The table below lists 10 films with (100) faces that contain oxygen with their minimum direct gap, electron affinity and ionisation energy, all calculated with PBE in GPAW. These runs start from structures that had already been relaxed with PBEsol.

| crystal | crystal structure | film | minimum direct gap (eV) | electron affinity (eV) | ionisation energy (eV) |
|---|---|---|---|---|---|
| NbNO(100) | I4_1md | 3.9 Å | 2.00 | 4.90 | 6.78 |
| VSbO4(100) | I-4m2 | 3.9 Å | 2.47 | 4.34 | 6.78 |
| Hf3Sn2O10(100) | – | 9 Å, Sn at the surface | 0.85 | 4.93 | 5.48 |
| GeO2(100) | P4_12_12 | 5.0 Å | 3.67 | 4.77 | 8.39 |
| ZnSiO3(100) | C2/m | 11.8 Å | 1.56 | 4.79 | 6.35 |
| Nb2O5(100) | Pmmn | 9.5 Å | 1.81 | 4.52 | 6.29 |
| Mg2SnO4(100) | Pbam | 7.8 Å | 1.94 | 4.71 | 6.50 |
| HfTiO4(100) | I-4m2 | 3.9 Å | 4.05 | 3.41 | 7.16 |
| Hf3Se2O4(100) | – | 8 Å, Se at the surface | 0.86 | 4.79 | 5.65 |
| TiGeO4(100) | Cmmm | 9.6 Å | 1.14 | 6.31 | 7.45 |

Hf3Sn2O10(100) sits at the low end with a minimum direct gap of 0.85 eV, and HfTiO4(100) at the high end with 4.05 eV. There is a tendency for the minimum direct gap to be smaller where the electron affinity is larger. The trend breaks for NbNO(100) and Nb2O5(100). Although NbNO(100) has the larger electron affinity of the two (4.90 eV and 4.52 eV), its minimum direct gap is larger, at 2.00 eV against 1.81 eV. Compare GeO2(100) and Hf3Se2O4(100): almost equal in electron affinity (4.77 eV vs. 4.79 eV), yet the minimum direct gap differs clearly (3.67 eV vs. 0.86 eV).